## Calculated ionisation energy, electron affinity and band gap of films that contain tellurium

Calculations with rSCAN, carried out in VASP, give the ionisation energy, electron affinity and band gap of the 12 films that contain tellurium listed below. Relaxed structures were taken from a prior step with PBEsol.

```
crystal             crystal structure                    film  ionisation energy (eV)  electron affinity (eV)  band gap (eV)
Mg4TeS3(11-20)                   P3m1                   4.2 Å                    6.08                   3.031          3.047
Zn2TeS(11-20)                    P3m1                   8.1 Å                    5.76                   3.303          2.461
CdHgTeS(11-20)                      –  8 Å, Te at the surface                    5.71                   3.958          1.750
CsInTe3(010)                   P2_1/c                  19.9 Å                    4.50                   3.115          1.385
Hg3Te2Se(100)                   I-4m2                   4.5 Å                    5.27                   4.034          1.233
Ge5Te3S2(010)                      Cm                   8.0 Å                    4.96                   4.079          0.880
GeSnSb2Te3Se2(010)                 Cm                   5.9 Å                    4.55                   3.710          0.842
Ge2SnTe2Se(11-20)                P3m1                   4.2 Å                    4.78                   3.961          0.815
Sn2PbTe2Se(11-20)                P3m1                   8.8 Å                    4.71                   3.920          0.792
InTlTe2(101)                   I4/mcm                  10.8 Å                    4.88                   4.097          0.783
Ge4SnTe3Se2(010)                   Cm                   8.2 Å                    4.83                   4.088          0.739
SnTe(001)                   rock salt                  12.5 Å                    4.04                   3.542          0.502
```

Mg4TeS3(11-20) has the largest band gap in the table, 3.047 eV, and SnTe(001) the smallest band gap, 0.502 eV. In most cases, a crystal with a higher ionisation energy also has a larger band gap. InTlTe2(101) and CsInTe3(010) run against this tendency: the ionisation energy of InTlTe2(101) is higher (4.88 eV against 4.50 eV), yet its band gap is smaller (0.783 eV against 1.385 eV). The 4 crystals that contain sulfur have a mean band gap of 2.034 eV, the others one of 0.886 eV.